Results for films with (10-10) faces, electron affinity and minimum direct gap

The table below lists the electron affinity and minimum direct gap of 13 films with (10-10) faces, all calculated with HSE06@PBE in GPAW 26.7.0. These calculations start from structures that had already been relaxed with PBE.

| crystal | crystal structure | film | electron affinity (eV) | minimum direct gap (eV) |
|---|---|---|---|---|
| Na2LiF3(10-10) | P-3m1 | 5.5 Å | 1.508 | 7.9 |
| K2PtF6(10-10) | P-3m1 | 5.1 Å | 2.583 | 4.6 |
| MgO(10-10) | wurtzite | 8.6 Å | 2.402 | 4.5 |
| Mg6Te2SeS3(10-10) | P31m | 6.4 Å | 2.971 | 3.4 |
| BeTe(10-10) | wurtzite | 13.8 Å | 2.826 | 3.0 |
| Zn2SeS(10-10) | P6_3mc | 6.8 Å | 3.606 | 2.8 |
| CdS(10-10) | wurtzite | 7.3 Å | 4.150 | 2.5 |
| AlAs(10-10) | wurtzite | 10.5 Å | 3.494 | 2.4 |
| Zn3Te2Se(10-10) | – | 11 Å, Se at the surface | 3.786 | 2.2 |
| Mg2Zn3SnSe3S3(10-10) | P31m | 6.0 Å | 3.409 | 2.2 |
| AlSb(10-10) | wurtzite | 15.2 Å | 3.580 | 1.7 |
| InP(10-10) | wurtzite | 14.5 Å | 4.072 | 1.5 |
| SiSn(10-10) | wurtzite | 11.1 Å, H-capped | 3.392 | 1.4 |

The minimum direct gap is largest for Na2LiF3(10-10), at 7.9 eV, and smallest for SiSn(10-10), at 1.4 eV. Crystals with a larger electron affinity tend to have a smaller minimum direct gap, though the trend is not strict. This does not hold for CdS(10-10) and SiSn(10-10): the electron affinity of CdS(10-10) is larger (4.150 eV compared with 3.392 eV), but its minimum direct gap is larger, 2.5 eV against 1.4 eV. The same happens with Zn2SeS(10-10) and Mg2Zn3SnSe3S3(10-10), where Zn2SeS(10-10) has a larger electron affinity of 3.606 eV against 3.409 eV for Mg2Zn3SnSe3S3(10-10) and still ends up with a larger minimum direct gap, 2.8 eV as opposed to 2.2 eV.